Here are 10 films with (11-20) faces. For each one we give the ionisation energy and band gap, calculated with PBE in SIESTA. The geometry of each crystal was relaxed earlier, using r2SCAN.

```
crystal          crystal structure   film  ionisation energy (eV)  band gap (eV)
GaInBiAs(11-20)                R3m  6.6 Å                    4.36           0.23
BaCd2P2(11-20)               P-3m1  8.9 Å                    3.51           0.90
Na2PtC2(11-20)               P-3m1  4.5 Å                    2.56           0.91
Rb2PdC2(11-20)               P-3m1  8.0 Å                    2.35           1.05
SnPbSe2(11-20)                R-3m  4.3 Å                    4.54           1.32
KYS2(11-20)                   R-3m  6.1 Å                    3.87           1.71
Zn5Te4Se(11-20)                R3m  8.5 Å                    5.32           2.03
ZnCdSeS(11-20)                 R3m  6.0 Å                    5.84           2.07
AlInP2(11-20)                  R3m  4.0 Å                    5.66           2.15
Zn2SeS(11-20)                 P3m1  7.8 Å                    5.90           2.78
```

The largest band gap belongs to Zn2SeS(11-20) (2.78 eV). The smallest band gap belongs to GaInBiAs(11-20) (0.23 eV). Compare the band gap with the ionisation energy. On the whole, a larger band gap comes with a higher ionisation energy. The tendency does not always hold. For Rb2PdC2(11-20) the band gap is 1.05 eV, for GaInBiAs(11-20) it is 0.23 eV. The ionisation energy of Rb2PdC2(11-20) is 2.35 eV, which is lower than the 4.36 eV of GaInBiAs(11-20). The mean band gap is 2.29 eV for the 3 crystals that contain zinc. It is 1.18 eV for all the others.